Crystals of space group R-3m that contain nitrogen, calculated band gap and lattice parameter a

The following values of band gap and lattice parameter a were calculated for 9 crystals of space group R-3m that contain nitrogen with r2SCAN+rVV10, using the unnamed code. The mean atomic mass in the table is taken from the chemical formula, not from the calculations.

| crystal | mean atomic mass (u) | band gap (eV) | a (Å) |
|---|---|---|---|
| Ba2N | 96.2 | 0.00 | 3.98 |
| CdCN2 | 38.1 | 2.75 | 3.52 |
| LaY4N5 | 56.5 | 0.50 | 3.50 |
| Y3AlN4 | 43.7 | 0.74 | 3.34 |
| AlIn3N4 | 53.4 | 1.32 | 3.18 |
| Sc3AlN4 | 27.2 | 0.59 | 3.11 |
| Ti2CN | 30.4 | 0.00 | 3.02 |
| Ti3AlN4 | 28.3 | 0.00 | 2.95 |
| Ga3AlN4 | 36.5 | 1.97 | 2.95 |

For the 5 crystals that contain aluminium, the mean lattice parameter a is 3.11 Å. For the remaining crystals it is 3.50 Å. Crystals with a higher mean atomic mass tend to have a larger lattice parameter a. Ga3AlN4 and Sc3AlN4 run against this tendency: Ga3AlN4 has the higher mean atomic mass (36.5 u against 27.2 u), yet its lattice parameter a is smaller (2.95 Å against 3.11 Å).